I calculated the defect formation energy, outward shift of the neighbours and maximum shift of a host atom of 11 point defects in crystals that contain tungsten with SevenNet-0, using SevenNet 0.13.0, and collected the results in the table below.

| crystal | crystal structure | defect | defect formation energy (eV) | mean outward shift of neighbours (Å) | max. shift of a host atom (Å) |
|---|---|---|---|---|---|
| WMoS4 | – | S-on-W antisite, sheet, cell of 36 atoms | 4.5 | 0.13 | 0.215 |
| WSiC2 | P6_3mc | W-on-Si antisite, cell of 32 atoms | 1.1 | 0.11 | 0.171 |
| NbWC2 | P-6m2 | W vacancy, cell of 31 atoms | 2.0 | 0.01 | 0.212 |
| TaWMo4P6 | Pmm2 | P vacancy (site 3 of 4), cell of 23 atoms | 2.4 | 0.01 | 0.159 |
| WMoN2 | P6_3/mmc | Mo-on-W antisite, +0.75% biaxial strain in the (0001) plane, cell of 32 atoms | -0.5 | 0.00 | 0.056 |
| W2MoSi5Ge | Cm | Si vacancy (next to 1 Ge, 1 Mo, 4 Si and 4 W), cell of 26 atoms | 1.2 | 0.00 | 0.158 |
| W2MoSi6 | C222 | Si vacancy (next to 3 Mo, 5 Si and 2 W), cell of 35 atoms | 0.5 | -0.02 | 0.196 |
| Co4WMo | F-43m | Co-on-Mo antisite, cell of 24 atoms | 0.7 | -0.03 | 0.105 |
| WB2 | P6_3/mmc | B vacancy (site 3 of 3), cell of 47 atoms | 0.2 | -0.03 | 0.037 |
| WSi2 | I4/mmm | W vacancy, cell of 26 atoms | 1.8 | -0.04 | 0.060 |
| ZrHfW4 | F-43m | W-on-Zr antisite, cell of 24 atoms | 1.4 | -0.04 | 0.054 |

As a rule, the outward shift of the neighbours is larger where the maximum shift of a host atom is larger, though not in every case. The Si vacancy in W2MoSi6 has a larger maximum shift of a host atom than the P vacancy in TaWMo4P6 (0.196 Å against 0.159 Å), yet its outward shift of the neighbours is smaller (-0.02 Å against 0.01 Å). The tendency likewise fails for the Co-on-Mo antisite in Co4WMo against the Mo-on-W antisite in WMoN2. The maximum shift of a host atom is larger for the Co-on-Mo antisite in Co4WMo (0.105 Å) than for the Mo-on-W antisite in WMoN2 (0.056 Å), while the outward shift of the neighbours is smaller for the Co-on-Mo antisite in Co4WMo (-0.03 Å) than for the Mo-on-W antisite in WMoN2 (0.00 Å). The maximum shift of a host atom hardly differs between the S-on-W antisite in WMoS4 and the W vacancy in NbWC2, at 0.215 Å and 0.212 Å, yet the outward shift of the neighbours is 0.13 Å for the S-on-W antisite in WMoS4 and 0.01 Å for the W vacancy in NbWC2. The defects are neutral, and their energies are for atoms exchanged with the pure elements.